The following table gathers 7 crystals of the CdI2 type, together with their lattice parameter c, density of states at the Fermi level and mean nearest-neighbour distance as calculated at the PBEsol level in VASP 6.6.1.

| crystal | c (Å) | DOS at the Fermi level (states/eV per atom) | mean nearest-neighbour distance (Å) |
|---|---|---|---|
| In2Au | 6.3923 | 0.341 | 2.817 |
| NbCo2 | 6.3893 | 1.132 | 2.477 |
| VCo2 | 6.0809 | 1.350 | 2.464 |
| VFe2 | 6.1783 | 1.364 | 2.430 |
| Co2Ru | 6.1021 | 1.387 | 2.470 |
| AuPd2 | 6.8257 | 1.540 | 2.755 |
| MnCo2 | 5.9329 | 1.565 | 2.400 |

Of all the crystals here, In2Au has the largest mean nearest-neighbour distance (2.817 Å), while MnCo2 has the smallest (2.400 Å). If you plot the lattice parameter c against the mean nearest-neighbour distance, most points follow a rising trend, so a larger mean nearest-neighbour distance usually means a larger lattice parameter c. You can see an exception in In2Au and AuPd2: In2Au has the larger mean nearest-neighbour distance of the two, 2.817 Å compared with 2.755 Å, and still its lattice parameter c (6.3923 Å) is smaller than that of AuPd2 (6.8257 Å).